Computed mean nearest-neighbour distance, surface energy and band gap across films with (10-10) faces

Below are 7 films with (10-10) faces with their mean nearest-neighbour distance, surface energy and band gap, as calculated using SIESTA with PW91.

| crystal | crystal structure | film | mean nearest-neighbour distance (Å) | surface energy (J/m²) | band gap (eV) |
|---|---|---|---|---|---|
| BaNaP(10-10) | P-62m | 13.6 Å | 3.065 | 0.657 | 0.8 |
| KAgBr2(10-10) | P-3m1 | 3.7 Å | 2.938 | 0.146 | 2.6 |
| LiAg(10-10) | NiAs type | 10.2 Å | 2.721 | 0.771 | 0.0 |
| HfSi(10-10) | NiAs type | 15.9 Å | 2.693 | 1.386 | 0.0 |
| Rb2SnF6(10-10) | P-3m1 | 10.7 Å | 2.225 | 0.224 | 4.9 |
| ZnO(10-10) | wurtzite | 11.2 Å | 1.949 | 1.070 | 1.1 |
| CuRhO2(10-10) | R-3m | 4.5 Å | 1.871 | 1.117 | 0.0 |

Crystals with a higher surface energy mostly have a smaller band gap, though not in every case. One exception: Rb2SnF6(10-10) has the higher surface energy (0.224 J/m² against 0.146 J/m² for KAgBr2(10-10)), yet its band gap (4.9 eV) is larger than that of KAgBr2(10-10) (2.6 eV).